Calculated volume per atom, density and formation energy for crystals of space group Amm2

We ran LDA calculations in VASP on 9 crystals of space group Amm2, and the table shows the resulting volume per atom, density and formation energy. The mean atomic mass is not a result of the calculations but follows directly from the chemical formula.

<table>
<tr><th>crystal</th><th>volume per atom (Å³)</th><th>density (g/cm³)</th><th>formation energy (eV/atom)</th><th>mean atomic mass (u)</th></tr>
<tr><td>Ni2BC</td><td>7.7</td><td>7.6</td><td>0.106</td><td>35.1</td></tr>
<tr><td>TiCoSi4</td><td>12.5</td><td>4.8</td><td>-0.386</td><td>36.5</td></tr>
<tr><td>TiNbSi4</td><td>14.1</td><td>5.0</td><td>-0.582</td><td>42.2</td></tr>
<tr><td>CaLaAuSi3</td><td>20.9</td><td>6.1</td><td>-0.721</td><td>76.7</td></tr>
<tr><td>LaHfPt2</td><td>20.6</td><td>14.3</td><td>-0.977</td><td>176.9</td></tr>
<tr><td>La2I3Cl3</td><td>29.6</td><td>5.4</td><td>-2.252</td><td>95.6</td></tr>
<tr><td>Sr2TiPbO6</td><td>13.6</td><td>6.4</td><td>-2.746</td><td>52.6</td></tr>
<tr><td>Li2TaNbO6</td><td>13.4</td><td>4.8</td><td>-2.803</td><td>38.4</td></tr>
<tr><td>La2I3F3</td><td>27.3</td><td>5.4</td><td>-2.974</td><td>89.4</td></tr>
</table>

- Of all the crystals in the table, La2I3Cl3 has the largest volume per atom at 29.6 Å³, while Ni2BC has the smallest at 7.7 Å³.
- On the whole, the volume per atom follows the mean atomic mass: where the mean atomic mass is higher, the volume per atom tends to be larger too.
- One exception to this is LaHfPt2, which has a higher mean atomic mass than La2I3F3 (176.9 u against 89.4 u), yet its volume per atom of 20.6 Å³ is smaller than the 27.3 Å³ of La2I3F3.
- Splitting the table helps here: the 4 crystals that contain lanthanum reach a mean volume per atom of 24.6 Å³, and the remaining ones 12.3 Å³.